**Point defects in crystals that contain oxygen: gap between filled and empty levels, distance to the site's neighbours and change in volume per atom**

We calculated gap between filled and empty levels, distance to the site's neighbours and change in volume per atom for 8 point defects in crystals that contain oxygen with r2SCAN, using the unnamed plane-wave code. The table gives the results.

| crystal | crystal structure | defect | gap between filled and empty levels (eV) | mean distance to neighbours (Å) | change in volume (%) |
|---|---|---|---|---|---|
| HfO2 | P4_2/nmc | 12.5% W | 1.74 | 2.0060 | -1.5 |
| In2O3 | R-3c | Sn-doped, cell of 40 atoms | 0.00 | 2.1097 | 0.6 |
| GdTaO4 | C2/c | 6.25% F | 0.38 | 2.0800 | 1.0 |
| SiGe3O8 | C2/m | Al-doped, cell of 48 atoms | 0.00 | 1.8834 | 1.0 |
| Ag2O3 | Fdd2 | Pb-doped, cell of 30 atoms | 0.00 | 2.1752 | 1.5 |
| TiZnO3 | R3c | Zr-doped, cell of 40 atoms | 3.32 | 2.0216 | 1.8 |
| Ta2O5 | Pmmn | 5% Ge | 0.85 | 2.4339 | 3.0 |
| GeNi2O4 | spinel | Br-doped, cell of 28 atoms | 0.00 | 2.3709 | 5.7 |

A larger change in volume per atom generally goes with a larger distance to the site's neighbours in this set. Against this tendency, Zr-doped TiZnO3 has a larger change in volume per atom than Sn-doped In2O3 (1.8 % against 0.6 %) and still a smaller distance to the site's neighbours (2.0216 Å against 2.1097 Å). Of the crystals listed, Br-doped GeNi2O4 has the largest change in volume per atom (5.7 %) and HfO2 with 12.5% W the smallest change in volume per atom (-1.5 %).